The following table gives the distance to the site's neighbours and change in volume per atom for 16 point defects in crystals that contain germanium. These values come from PET-OMat-S+D3(BJ) calculations carried out in UPET 0.3.1.

```
crystal     crystal structure                                                               defect  mean distance to neighbours (Å)  change in volume (%)
Ba2Ge                    Pnma                                           Al-doped, cell of 24 atoms                             3.61                 0.814
GeSn3Se8                P-3m1                                           Bi-doped, cell of 36 atoms                             2.86                 0.166
CsGeI3                    R3m                                                              4.76% S                             2.32                -2.583
MgZnGeSnO6                 R3                                           Cd-doped, cell of 40 atoms                             2.28                 2.501
GeS2                     Ibam  Al-doped, −2.4% biaxial strain in the (001) plane, cell of 36 atoms                             2.27                 0.253
In2Ge2O7                Fd-3m                                           Bi-doped, cell of 44 atoms                             2.25                 4.089
Si5GeN8                    Cc                                            S-doped, cell of 28 atoms                             2.15                 3.359
Si3Ge3N8                  P-6                                           Bi-doped, cell of 28 atoms                             2.13                 3.723
GeO2                   rutile                                                               25% In                             2.10                10.409
ZrHfGe2O8                 I-4                                           In-doped, cell of 24 atoms                             2.05                 3.983
SiGe3O8                    C2                                           In-doped, cell of 24 atoms                             2.04                 5.024
Mg2HfGeO6                  R3                                           Ga-doped, cell of 40 atoms                             2.03                -0.677
SiGeSn2O8                Cmm2                                           Nb-doped, cell of 48 atoms                             2.02                -0.169
Zn2GeSnN4                  Pc                                           Sb-doped, cell of 32 atoms                             2.02                 2.215
Si3GeO8                  Cmmm                                           Nb-doped, cell of 48 atoms                             1.98                 1.734
SiGe3N4O2                  P1                                            C-doped, cell of 30 atoms                             1.84                 0.966
```

GeO2 with 25% In has the largest change in volume per atom in the table, and CsGeI3 with 4.76% S has the smallest change in volume per atom. Ordering the crystals by distance to the site's neighbours does not produce a recognizable trend in the change in volume per atom. Although their distance to the site's neighbours is almost equal, at 2.04 Å for In-doped SiGe3O8 and 2.03 Å for Ga-doped Mg2HfGeO6, the two differ clearly in change in volume per atom: 5.024 % against -0.677 %.